**Calculated minimum direct gap, density and mean nearest-neighbour distance of crystals that contain magnesium**

The following table summarises minimum direct gap, density and mean nearest-neighbour distance for 16 crystals that contain magnesium. The values were computed in VASP at the rev-vdW-DF2 level.

```
crystal     structure  minimum direct gap (eV)  density (g/cm³)  mean nearest-neighbour distance (Å)
MgGeTeSe        P-6m2                     0.85              3.7                               2.6618
MgCl2            Pmma                     4.24              2.3                               2.4561
Li2MgCdF6      P4/mmm                     4.88              3.0                               2.1547
MgGe2Sn3O6       P4mm                     1.98              5.1                               2.1235
MgSn2O3          P4mm                     1.68              4.8                               2.1159
MgGeCS           Pmm2                     0.60              3.5                               2.1134
Mg2CdGeO4          Cm                     1.11              4.8                               2.0572
MgSnO2         P2_1/m                     2.34              4.5                               2.0432
MgHgO2           R-3m                     2.28              7.9                               2.0358
MgHfGe2O5        P3m1                     1.00              5.2                               2.0272
Mg2ZnSnO5        P3m1                     0.99              4.8                               2.0230
MgSnO3           P4mm                     1.31              4.6                               2.0171
Li2Mg3F8         R-3m                     7.13              2.7                               1.9857
Mg2ZnGe3O6         Pm                     1.72              4.4                               1.9397
MgGeO3            R-3                     3.95              4.9                               1.9098
MgGeO3           P4mm                     2.38              4.2                               1.8676
```

The mean nearest-neighbour distance is largest for MgGeTeSe, with 2.6618 Å, and smallest for MgGeO3 (P4mm), with 1.8676 Å. The mean nearest-neighbour distance and the density do not appear to be related in any clear way here.